Table: density, volume per atom and band gap for crystals that contain oxygen

I calculated the density, volume per atom and band gap of 9 crystals that contain oxygen with SCAN in VASP 6.6.1. The results are in the table.

```
crystal	density (g/cm³)	volume per atom (Å³)	band gap (eV)
MgCdO2 (P-4m2)	5.06	13.846	1.46
BaSrTi2O6 (I4mm)	5.55	12.475	2.17
Sr2SO5 (C2/m)	3.91	15.240	3.41
CaCuO2 (P4/mmm)	4.83	11.650	0.00
Cs2O (R-3m)	4.60	33.924	1.29
KLaTa2O6 (Fm-3m)	8.17	12.928	0.00
WO2 (rutile)	10.94	10.920	0.00
B2O3 (P3_121)	2.57	9.008	7.31
SiO2 (fluorite)	4.32	7.698	2.62
```

There is a tendency for the density to be lower in crystals whose band gap is larger. Compare BaSrTi2O6 with CaCuO2: band gap 2.17 eV against 0.00 eV, density 5.55 g/cm³ against 4.83 g/cm³. The band gap of BaSrTi2O6 is larger, and still its density is higher. The density ranges from 2.57 g/cm³ for B2O3 to 10.94 g/cm³ for WO2.